**Table of defect formation energy, gap between filled and empty levels and maximum atomic spin moment for point defects in crystals that contain fluorine**

This table gives defect formation energy, gap between filled and empty levels and maximum atomic spin moment for 9 point defects in crystals that contain fluorine. Calculations done in SIESTA 5.4.2 at the PBEsol level.

```
crystal    crystal structure                                      defect  defect formation energy (eV)  gap between filled and empty levels (eV)  max. spin moment of an atom (μB)
Li2ZrF6                P-31m                Li vacancy, cell of 26 atoms                         7.466                                      0.00                              0.09
RbMgF3              P6_3/mmc  Rb vacancy (site 1 of 2), cell of 29 atoms                         7.107                                      0.00                              0.20
Li4AgF5                 C2/m  Li vacancy (6-fold site), cell of 29 atoms                         5.102                                      0.00                              0.23
CdPtF6                   R-3                Cd vacancy, cell of 31 atoms                         6.076                                      0.00                              0.28
Sr3CaHF7                Amm2   F vacancy (site 4 of 5), cell of 23 atoms                         6.782                                      0.53                              0.14
K4PtGeF12              P-3m1            H interstitial, cell of 37 atoms                         0.138                                      0.70                              0.65
CsAs4F13                 I-4   F vacancy (site 4 of 4), cell of 35 atoms                         4.532                                      1.20                              0.77
AlF3                    R-3c                 F vacancy, cell of 31 atoms                         6.955                                      1.25                              0.31
RbBF4                   Cmcm   F vacancy (site 2 of 2), cell of 35 atoms                         6.641                                      1.54                              0.68
```

Most crystals here follow one pattern. The larger the gap between filled and empty levels, the larger the maximum atomic spin moment. A few break it. One case that does not fit: the F vacancy in Sr3CaHF7 against the Cd vacancy in CdPtF6. The gap between filled and empty levels of the F vacancy in Sr3CaHF7 is larger (0.53 eV against 0.00 eV). Its maximum atomic spin moment is smaller (0.14 μB against 0.28 μB). Only neutral defects are considered. Atoms are exchanged with the pure elements.